For 7 crystals of space group Pc the calculated band gaps are given below. The calculations used TPSS and were run in VASP 6.6.1. All structures had first been relaxed using PBEsol. The mean atomic mass needs no calculation, since it follows from the formula of each crystal.

```
crystal    band gap (eV)  mean atomic mass (u)
ScTaO4               3.1                 48.32
GeSeS                1.9                 61.22
HfTiS4               0.5                 59.10
MgZnSi2N4            3.5                 25.24
HfSnSe4              0.0                102.18
HfSnS4               0.5                 70.91
ZrHfS4               1.0                 66.33
```

Crystals with a higher mean atomic mass tend to have a smaller band gap, though not in every case. For ZrHfS4 and HfTiS4 the order is different: ZrHfS4 has the higher mean atomic mass (66.33 u versus 59.10 u), while its band gap (1.0 eV) is larger than that of HfTiS4 (0.5 eV). Taking the 4 crystals that contain hafnium separately, their mean band gap comes to 0.5 eV, while the others average 2.8 eV. The band gap is largest for MgZnSi2N4, with 3.5 eV, and smallest for HfSnSe4, with 0.0 eV.